Calculated quantities: mean nearest-neighbour distance and band gap. Set: 10 crystals of space group R-3m that contain fluorine. Method: PBEsol. Program: SIESTA. The mean atomic mass follows from the chemical formula and is therefore not an output of the calculations.

| crystal | mean atomic mass (u) | mean nearest-neighbour distance (Å) | band gap (eV) |
|---|---|---|---|
| NaHF2 | 15.50 | 1.4394 | 6.87 |
| LiScF4 | 21.31 | 2.0981 | 6.02 |
| ScOF | 26.65 | 2.1537 | 4.38 |
| VOF | 28.65 | 2.0640 | 0.77 |
| Mn2NF | 35.72 | 2.0760 | 0.00 |
| BaTiF6 | 37.40 | 1.9880 | 4.47 |
| YOF | 41.30 | 2.3085 | 4.96 |
| LaOF | 57.97 | 2.4477 | 4.27 |
| CdPbF4 | 65.93 | 2.3674 | 3.22 |
| CsBiF4 | 69.65 | 2.4311 | 4.44 |

Mean nearest-neighbour distance ranges from 1.4394 Å for NaHF2 to 2.4477 Å for LaOF. Crystals with a larger mean nearest-neighbour distance mostly have a higher mean atomic mass as well. LiScF4 and BaTiF6 deviate from this tendency. LiScF4 has the larger mean nearest-neighbour distance of the two (2.0981 Å against 1.9880 Å), yet its mean atomic mass is lower than that of BaTiF6 (21.31 u against 37.40 u). The comparison of ScOF with Mn2NF gives a further deviation. Although the mean nearest-neighbour distance of ScOF is larger (2.1537 Å against 2.0760 Å), the mean atomic mass of ScOF is lower (26.65 u against 35.72 u). In the series ScOF 2.1537 Å, YOF 2.3085 Å, LaOF 2.4477 Å, one element is replaced by the next one down its group at each step, and the mean nearest-neighbour distance rises at every step.